These are my PET-OMat-S results from UPET for 8 films that contain tungsten, listing the mean nearest-neighbour distance and surface energy of each.

```json
[
  {"crystal": "TiWO4(100)", "crystal structure": "Imm2", "film": "6.0 Å", "mean nearest-neighbour distance (Å)": 1.85, "surface energy (J/m²)": 0.4},
  {"crystal": "Nb2W5(001)", "crystal structure": "C2/m", "film": "15.7 Å", "mean nearest-neighbour distance (Å)": 2.71, "surface energy (J/m²)": 3.2},
  {"crystal": "Hf2W2N5(010)", "crystal structure": "C2/m", "film": "4.3 Å", "mean nearest-neighbour distance (Å)": 2.05, "surface energy (J/m²)": 1.0},
  {"crystal": "WSi2(0001)", "crystal structure": "P6_222", "film": "4.4 Å", "mean nearest-neighbour distance (Å)": 2.52, "surface energy (J/m²)": 1.9},
  {"crystal": "W5Mo(010)", "crystal structure": "Cmmm", "film": "4.5 Å", "mean nearest-neighbour distance (Å)": 2.60, "surface energy (J/m²)": 3.0},
  {"crystal": "NbW2(10-10)", "crystal structure": "P-3m1", "film": "11.7 Å", "mean nearest-neighbour distance (Å)": 2.67, "surface energy (J/m²)": 3.3},
  {"crystal": "W5Mo2(110)", "crystal structure": "C2/m", "film": "8.6 Å", "mean nearest-neighbour distance (Å)": 2.63, "surface energy (J/m²)": 3.3},
  {"crystal": "HfWN2(11-20)", "crystal structure": "P-6m2", "film": "7.4 Å", "mean nearest-neighbour distance (Å)": 2.11, "surface energy (J/m²)": 2.0}
]
```

I see a tendency for a higher surface energy to come with a larger mean nearest-neighbour distance, with a few entries that don't follow it. It doesn't hold for every pair. For W5Mo2(110) I get a surface energy of 3.3 J/m² and a mean nearest-neighbour distance of 2.63 Å, for Nb2W5(001) a surface energy of 3.2 J/m² and a mean nearest-neighbour distance of 2.71 Å, so W5Mo2(110) has the higher surface energy but its mean nearest-neighbour distance is smaller.